## Computed formation energy, band gap, density and volume per atom for a set of crystals of space group Pnma

For 19 crystals of space group Pnma, the formation energy, band gap, density and volume per atom were calculated with LDA using CP2K, and the results are collected in the following table. It is well established that LDA usually gives band gaps smaller than those measured. Because LDA usually gives slightly smaller volumes than measured, the densities it yields are slightly too high.

| crystal | formation energy (eV/atom) | band gap (eV) | density (g/cm³) | volume per atom (Å³) |
|---|---|---|---|---|
| BiSbSe3 | -0.25 | 0.783 | 7.1 | 26.622 |
| GaSbSe3 | -0.34 | 0.556 | 5.5 | 25.925 |
| InNiBr3 | -0.72 | 0.000 | 5.8 | 23.596 |
| ZrTe | -0.97 | 0.000 | 7.7 | 23.504 |
| ZrPb | -0.26 | 0.000 | 10.8 | 22.974 |
| CdBiS2Cl | -0.74 | 1.754 | 6.1 | 22.805 |
| CuPSe | -0.14 | 0.000 | 5.1 | 18.709 |
| ZrGa | -0.72 | 0.000 | 7.3 | 18.287 |
| ZrGe | -0.90 | 0.000 | 7.6 | 17.869 |
| ZrSi | -1.02 | 0.000 | 5.9 | 16.921 |
| InBiO3 | -1.51 | 2.352 | 9.1 | 13.505 |
| BiF3 | -2.50 | 4.880 | 8.5 | 13.037 |
| Zr2CN | -1.47 | 0.000 | 7.2 | 12.013 |
| NiSi | -0.55 | 0.000 | 6.3 | 11.463 |
| AlNi | -0.61 | 0.000 | 6.2 | 11.433 |
| MgTiO3 | -3.19 | 2.451 | 4.2 | 9.616 |
| CrB | -0.56 | 0.000 | 6.5 | 7.966 |
| MnB | -0.57 | 0.000 | 6.9 | 7.871 |
| FeB | -0.44 | 0.000 | 7.3 | 7.536 |

No clear relation between the density and the formation energy is apparent in this table. Of the crystals listed, ZrPb has the highest density (10.8 g/cm³), while the lowest density belongs to MgTiO3 (4.2 g/cm³).